The table below lists the maximum zone-centre phonon frequency without LO shift, Poisson's ratio, elastic constant C33 and elastic constant C13 of 8 crystals of space group R3m that contain phosphorus, all calculated with GFN1-xTB in tblite.

| crystal | max. phonon at Γ, no LO shift (cm⁻¹) | Poisson's ratio | C33 (GPa) | C13 (GPa) |
|---|---|---|---|---|
| B5P4N | 929.01 | 0.2164 | 436 | 77 |
| Al8As4P3N | 429.36 | 0.3088 | 121 | 41 |
| Al5As3P2 | 427.99 | 0.2974 | 127 | 39 |
| Al3In2As3P2 | 423.67 | 0.4050 | 115 | 44 |
| Al5As4P | 418.24 | 0.3104 | 123 | 40 |
| Al2Ga3As2P3 | 417.72 | 0.2750 | 123 | 35 |
| In4As3P | 335.35 | 0.3717 | 87 | 41 |
| Ga7SbAs5P | 315.64 | 0.2998 | 111 | 33 |

The highest Poisson's ratio in the table belongs to Al3In2As3P2, at 0.4050, and the lowest to B5P4N, at 0.2164. As a general trend, a crystal with a higher elastic constant C33 tends to have a lower Poisson's ratio. Compare Al5As4P with Ga7SbAs5P. The elastic constant C33 is 123 GPa for Al5As4P and 111 GPa for Ga7SbAs5P, so Al5As4P has the higher elastic constant C33, but its Poisson's ratio is higher: 0.3104 against 0.2998.